Listed below are 8 films with (110) faces and their band gap, ionisation energy and electron affinity, each computed in GPAW with PBE0@PBE. The crystal structures used here had previously been relaxed with r2SCAN.

| crystal | crystal structure | film | band gap (eV) | ionisation energy (eV) | electron affinity (eV) |
|---|---|---|---|---|---|
| HfSnO4(110) | I4_1md | 7.3 Å | 4.8 | 9.34 | 4.6 |
| ZnO(110) | zinc blende | 11.3 Å | 3.4 | 7.82 | 4.4 |
| ZnF2(110) | rutile | 6.8 Å | 6.7 | 10.87 | 4.2 |
| GaN(110) | zinc blende | 8.0 Å | 3.4 | 6.95 | 3.5 |
| Si3Sn(110) | C2/m | 7.7 Å, H-capped | 2.9 | 5.65 | 2.8 |
| H4BrN(110) | P-43m | 14.0 Å | 5.7 | 6.82 | 1.1 |
| LiSi2N3(110) | Cmc2_1 | 9.2 Å | 5.7 | 6.71 | 1.0 |
| LaSO(110) | Cmce | 5.4 Å | 4.1 | 5.09 | 1.0 |

When the crystals are compared in pairs, the one with the larger electron affinity usually also has the higher ionisation energy. This does not hold for HfSnO4(110) compared with ZnF2(110). With a larger electron affinity, 4.6 eV versus 4.2 eV, HfSnO4(110) nonetheless has a lower ionisation energy, 9.34 eV versus 10.87 eV. Separating the 3 crystals that contain nitrogen from the others gives mean electron affinities of 1.9 eV and 3.4 eV, respectively.